The density of states near the Fermi level, maximum shift of a host atom, defect formation energy and outward shift of the neighbours of point defects in crystals that contain niobium from calculation

Below are the density of states near the Fermi level, maximum shift of a host atom, defect formation energy and outward shift of the neighbours of 10 point defects in crystals that contain niobium. They were calculated, not measured. The method was PBEsol, and the program was the unnamed code.

| crystal | crystal structure | defect | DOS within 0.4 eV of the Fermi level (states/eV per atom) | max. shift of a host atom (Å) | defect formation energy (eV) | mean outward shift of neighbours (Å) |
|---|---|---|---|---|---|---|
| Ta5NbC3 | Cm | Nb-on-C antisite (next to 1 Nb and 5 Ta), cell of 36 atoms | 0.438 | 0.675 | 8.957 | 0.295 |
| NbAsP | C2/m | Nb-on-P antisite, cell of 36 atoms | 0.241 | 0.301 | 2.063 | 0.273 |
| NbVO4 | P2_1 | O vacancy (site 3 of 4), cell of 35 atoms | 0.463 | 0.337 | 5.083 | 0.231 |
| Nb4CN2 | I-4m2 | N vacancy (site 1 of 2), cell of 34 atoms | 0.466 | 0.040 | 2.442 | 0.037 |
| ZrHf3Nb4N8 | P-6m2 | Hf-on-Nb antisite (site 2 of 2), cell of 32 atoms | 0.353 | 0.025 | -1.072 | 0.025 |
| TaNbN2 | P-6m2 | Nb-on-Ta antisite, cell of 48 atoms | 0.191 | 0.013 | -0.151 | 0.012 |
| Ba2CaNb4PbO12 | I4/mmm | Pb-on-Ba antisite, cell of 40 atoms | 0.295 | 0.230 | 4.462 | 0.010 |
| TaNbP2 | Imm2 | Nb-on-Ta antisite, cell of 32 atoms | 0.290 | 0.003 | -0.142 | 0.001 |
| MgNbPt2 | P4/mmm | Nb-on-Mg antisite, cell of 32 atoms | 0.554 | 0.050 | 1.544 | -0.006 |
| NbWMo | P3m1 | Mo-on-Nb antisite, cell of 27 atoms | 0.495 | 0.024 | 0.118 | -0.019 |

The table shows a tendency. A higher defect formation energy usually comes with a larger maximum shift of a host atom. An exception appears with the Nb-on-Ta antisite in TaNbP2 and the Hf-on-Nb antisite in ZrHf3Nb4N8. With -0.142 eV, the Nb-on-Ta antisite in TaNbP2 has the higher defect formation energy, while the Hf-on-Nb antisite in ZrHf3Nb4N8 has -1.072 eV. The maximum shift of a host atom of the Nb-on-Ta antisite in TaNbP2, 0.003 Å, is smaller than the 0.025 Å of the Hf-on-Nb antisite in ZrHf3Nb4N8. The Nb-on-C antisite in Ta5NbC3 has the highest defect formation energy of the table, 8.957 eV. The Hf-on-Nb antisite in ZrHf3Nb4N8 has the lowest, -1.072 eV.

Each defect is neutral. Its energy counts exchanged atoms against the pure elements.